Calculated substitution energy and density of states near the Fermi level of point defects in crystals that contain silver

So far, 16 point defects in crystals that contain silver have been calculated with PBEsol in GPAW, and their substitution energy and density of states near the Fermi level are listed in the table.

```
crystal    crystal structure                                                               defect  substitution energy (eV)  DOS within 0.4 eV of the Fermi level (states/eV per atom)
SrAg4BiSb                R3m                                           Mg-doped, cell of 28 atoms                      -0.6                                                       0.20
Ag3As                 P6_3cm                                           Ge-doped, cell of 24 atoms                      -0.2                                                       0.23
LiGaAg2              Heusler                                           Si-doped, cell of 32 atoms                       0.5                                                       0.26
Cu2AgSn               Pmn2_1                                           Ge-doped, cell of 32 atoms                       0.2                                                       0.27
Ag3Sb                   Pmm2                                           Mg-doped, cell of 32 atoms                      -0.7                                                       0.27
MgZnAg6               P4/mmm                                           Cd-doped, cell of 32 atoms                       0.5                                                       0.28
RbAgF3                I4/mcm                                           Ba-doped, cell of 30 atoms                      -3.7                                                       0.30
AgAuSb                P4/nmm                                           Zn-doped, cell of 24 atoms                      -0.1                                                       0.30
CuAg                    R-3m                                           Zn-doped, cell of 32 atoms                      -0.5                                                       0.30
Li3Ag               P6_3/mmc                                           Mg-doped, cell of 24 atoms                      -0.2                                                       0.34
Al3Ag                   Cmmm                                           Pb-doped, cell of 32 atoms                       1.1                                                       0.35
Li3Mg3Ag2               Amm2                                           Cd-doped, cell of 32 atoms                      -0.2                                                       0.36
Al4Ag                  P-6m2                                           Sn-doped, cell of 40 atoms                       0.6                                                       0.38
LaAgPb5               P4/mmm                                           Ca-doped, cell of 28 atoms                       0.3                                                       0.45
TiAg                  P4/nmm                                           Au-doped, cell of 32 atoms                      -0.6                                                       0.55
TiAlCoAg                P4mm  Zr-doped, −3.6% biaxial strain in the (001) plane, cell of 32 atoms                       0.2                                                       0.75
```

No clear connection between substitution energy and density of states near the Fermi level appears in these results. For density of states near the Fermi level, the range runs from 0.20 states/eV per atom for Mg-doped SrAg4BiSb up to 0.75 states/eV per atom for Zr-doped TiAlCoAg. On average, the density of states near the Fermi level comes to 0.49 states/eV per atom for the 3 crystals that contain aluminium, against 0.32 states/eV per atom for the rest. In these results, defects are neutral and energies refer to atoms exchanged with the pure elements.